**Overview of distance to the site's neighbours and change in volume per atom for point defects in crystals that contain silicon**

For 11 point defects in crystals that contain silicon, the table lists distance to the site's neighbours and change in volume per atom. These are calculated values, obtained with PET-MAD-S 1.6 in UPET.

\begin{tabular}{lrrrr}
\hline
crystal & crystal structure & defect & mean distance to neighbours (Å) & change in volume (\%) \\
\hline
SiC & R3m & 4.76\% B & 1.7578 & -1.62 \\
WSiGe & I4mm & Mo-doped, cell of 27 atoms & 2.6566 & -0.06 \\
Si3GeSn4 & R3m & B-doped, +1\% biaxial strain in the (0001) plane, cell of 32 atoms & 2.2657 & -0.94 \\
Si3C & P-4m2 & Co-doped, cell of 32 atoms & 2.2554 & -5.41 \\
Si3Ge5Sn2 & Cm & B-doped, cell of 30 atoms & 2.1453 & -2.96 \\
Pt3IrSi2Ge2 & Pm & 25\% As & 2.7165 & 0.69 \\
SiGe3Sn2 & P3m1 & As-doped, cell of 24 atoms & 2.6125 & 0.34 \\
Si4GeSn3 & P-43m & 8.33\% Sb & 2.6252 & 0.18 \\
Ti2PtIrSi4 & Pm & Zr-doped, cell of 32 atoms & 2.6705 & 1.19 \\
TaIrSi & Pnma & 12.5\% Ga & 2.6164 & 0.75 \\
PtSi & Pnma & 25\% Ga & 2.6547 & 1.17 \\
\hline
\end{tabular}

There is a general tendency for the change in volume per atom to be larger where the distance to the site's neighbours is larger. Mo-doped WSiGe has a larger distance to the site's neighbours than TaIrSi with 12.5% Ga (2.6566 Å against 2.6164 Å), but its change in volume per atom, -0.06 %, is smaller than that of TaIrSi with 12.5% Ga, 0.75 %. The 3 crystals that contain platinum have a mean change in volume per atom of 1.02 %, compared with -1.22 % for the rest.